## Band gaps of crystals that contain bromine

The table lists the band gaps of 16 crystals that contain bromine, calculated with WC in PySCF. The crystal structures had been relaxed with PBEsol beforehand. The mean atomic mass is not a calculated result. It follows from the formula.

```json
[
  {"crystal": "KBr (zinc blende)", "mean atomic mass (u)": 59.5, "band gap (eV)": 4.43},
  {"crystal": "KBr (P6_3/mmc)", "mean atomic mass (u)": 59.5, "band gap (eV)": 4.29},
  {"crystal": "LaYBr3Cl3 (P3)", "mean atomic mass (u)": 71.7, "band gap (eV)": 3.63},
  {"crystal": "LaYBr3Cl3 (P-6)", "mean atomic mass (u)": 71.7, "band gap (eV)": 3.56},
  {"crystal": "Cs2InAgBrCl5 (I4mm)", "mean atomic mass (u)": 74.6, "band gap (eV)": 0.54},
  {"crystal": "Cs2LiAsBr6 (P4/mmm)", "mean atomic mass (u)": 82.7, "band gap (eV)": 0.00},
  {"crystal": "Cs2InAgBr3Cl3 (Fmm2)", "mean atomic mass (u)": 83.5, "band gap (eV)": 0.27},
  {"crystal": "NdBi2BrO4 (P4/mmm)", "mean atomic mass (u)": 88.3, "band gap (eV)": 1.02},
  {"crystal": "Cs2CuAsBr6 (P4/mmm)", "mean atomic mass (u)": 88.4, "band gap (eV)": 0.00},
  {"crystal": "LaYBr6 (P-6)", "mean atomic mass (u)": 88.4, "band gap (eV)": 3.23},
  {"crystal": "Cs2AgAsBr6 (P4/mmm)", "mean atomic mass (u)": 92.8, "band gap (eV)": 0.00},
  {"crystal": "Rb2IBr (P4/mmm)", "mean atomic mass (u)": 94.4, "band gap (eV)": 3.95},
  {"crystal": "Cs2InAgBr6 (Fm-3m)", "mean atomic mass (u)": 96.8, "band gap (eV)": 0.00},
  {"crystal": "CsPbBrCl2 (P4/mmm)", "mean atomic mass (u)": 98.2, "band gap (eV)": 1.60},
  {"crystal": "Cs4Br3Cl (Im-3m)", "mean atomic mass (u)": 100.9, "band gap (eV)": 4.63},
  {"crystal": "CsPbBr3 (cubic perovskite)", "mean atomic mass (u)": 116.0, "band gap (eV)": 1.58}
]
```

NdBi2BrO4 and LaYBr6 have nearly the same mean atomic mass (88.3 u and 88.4 u) but clearly different values of band gap (1.02 eV and 3.23 eV). No clear connection between the mean atomic mass and the band gap can be seen here. Averaged over the 3 crystals that contain arsenic, the band gap is 0.00 eV. Averaged over the others, it is 2.52 eV.